The table lists the elastic constant C44, elastic constant C33 and transverse speed of sound of 13 crystals of space group P-3m1, calculated with EAM in LAMMPS.

```
crystal   C44 (GPa)  C33 (GPa)  transverse speed of sound (km/s)
AlCu2Pt          19      99.20                             1.495
Fe5Pd            37     224.72                             2.177
Cu5Pt            38     236.72                             1.883
NiPd             38     234.46                             2.150
CoAg             41     227.94                             2.203
CoCuPd           41     252.85                             2.191
Ni2Pd            47     248.53                             2.319
FeCo3            48     306.71                             2.450
Fe3Co2Ni         53     330.03                             2.667
Co3Pd2           53     297.09                             2.423
Fe3Co2Pd         54     336.87                             2.623
Co3Pt2           64     322.53                             2.071
TaMo2            99     394.29                             2.856
```

The transverse speed of sound ranges from 1.495 km/s for AlCu2Pt to 2.856 km/s for TaMo2. Compared pair by pair, the crystal whose transverse speed of sound is higher usually has the higher elastic constant C33 too. CoAg and Co3Pt2 run counter to this tendency. The transverse speed of sound of CoAg (2.203 km/s) exceeds that of Co3Pt2 (2.071 km/s), whereas the elastic constant C33 of CoAg (227.94 GPa) is lower than that of Co3Pt2 (322.53 GPa). Averaged over the 3 crystals that contain platinum, the transverse speed of sound is 1.816 km/s. For the rest it is 2.406 km/s.